### Crystals that contain mercury: volume per atom and density

The table lists the volume per atom and density of 11 crystals that contain mercury, as calculated with PBEsol in Quantum ESPRESSO.

| crystal | structure | volume per atom (Å³) | density (g/cm³) |
|---|---|---|---|
| Cd3HgS4 | Pm-3m | 19.9 | 6.95 |
| Mg5Hg | P2/m | 21.7 | 4.11 |
| ZnHgSe2O8 | Pm | 13.0 | 5.86 |
| Sr2HgPdO4 | P4/mmm | 17.8 | 6.38 |
| HgPb5Se2S4 | P-6m2 | 31.4 | 6.72 |
| ZnCd2HgS4 | P3m1 | 23.5 | 5.47 |
| MgZnHg3Te5 | Cm | 33.0 | 6.69 |
| Hg4Te3S | I-42m | 32.2 | 7.84 |
| Al4GaHgSe8 | F-43m | 22.5 | 5.32 |
| Au2HgN | P4/mmm | 21.9 | 11.53 |
| RbHgH3 | cubic perovskite | 13.9 | 6.89 |

Among the crystals listed, Au2HgN has the highest density, at 11.53 g/cm³, and Mg5Hg the lowest, at 4.11 g/cm³. Within this set of crystals, the volume per atom shows no evident dependence on the density. The mean atomic mass, in u, divided by the volume per atom, in Å³, gives the density once the quotient is multiplied by 1.6605. The result is then in g/cm³.